## Table of gap between filled and empty levels, maximum shift of a host atom and defect formation energy: point defects in crystals that contain sulfur

The table below lists the gap between filled and empty levels, maximum shift of a host atom and defect formation energy of 10 point defects in crystals that contain sulfur. I calculated all values with PBEsol in CP2K.

| crystal | crystal structure | defect | gap between filled and empty levels (eV) | max. shift of a host atom (Å) | defect formation energy (eV) |
|---|---|---|---|---|---|
| ZnCd3SeS3 | P3m1 | S vacancy (site 3 of 3), cell of 31 atoms | 1.26 | 0.46 | 3.001 |
| Cd2SeS | P3m1 | Se-on-S antisite (site 2 of 2), cell of 32 atoms | 0.54 | 0.09 | 0.190 |
| ZnCd5Se5S | Pm | Zn-on-Cd antisite (site 5 of 5), cell of 24 atoms | 0.42 | 0.17 | -0.157 |
| Ge3TeSeS | P3m1 | Se vacancy, cell of 23 atoms | 0.27 | 0.71 | 2.160 |
| Pb4Se3S | Pmmm | S-on-Se antisite (site 1 of 2), cell of 32 atoms | 0.12 | 0.05 | -0.088 |
| LiHS | Pmc2_1 | H vacancy (site 2 of 2), cell of 23 atoms | 0.10 | 0.44 | 1.693 |
| Cd3TeSeS | P3m1 | Te-on-S antisite, cell of 24 atoms | 0.02 | 0.30 | 0.283 |
| Ge4Te3S | Pm | Ge vacancy (next to 1 S and 5 Te), cell of 31 atoms | 0.00 | 0.26 | 0.678 |
| SnPb5Se2S4 | Cmmm | Se vacancy (site 1 of 2), cell of 23 atoms | 0.00 | 0.14 | 2.019 |
| SnPb3S4 | P4/mmm | S vacancy (next to 5 Pb and 1 Sn), cell of 31 atoms | 0.00 | 0.24 | 2.137 |

The defect formation energy is highest for the S vacancy in ZnCd3SeS3, with 3.001 eV, and lowest for the Zn-on-Cd antisite in ZnCd5Se5S, with -0.157 eV. Crystals with a higher defect formation energy mostly have a larger maximum shift of a host atom as well.

Not every pair follows this. For the Se vacancy in SnPb5Se2S4 the defect formation energy is 2.019 eV and for the Te-on-S antisite in Cd3TeSeS it is 0.283 eV, so the Se vacancy in SnPb5Se2S4 has the higher defect formation energy, yet the maximum shift of a host atom of the Se vacancy in SnPb5Se2S4, 0.14 Å, is smaller than that of the Te-on-S antisite in Cd3TeSeS, 0.30 Å. Nearly the same defect formation energy does not mean the same maximum shift of a host atom here: the Se vacancy in Ge3TeSeS has 2.160 eV and 0.71 Å, the S vacancy in SnPb3S4 has 2.137 eV and 0.24 Å. All defects here are neutral. Their energies refer to atoms exchanged with the pure elements.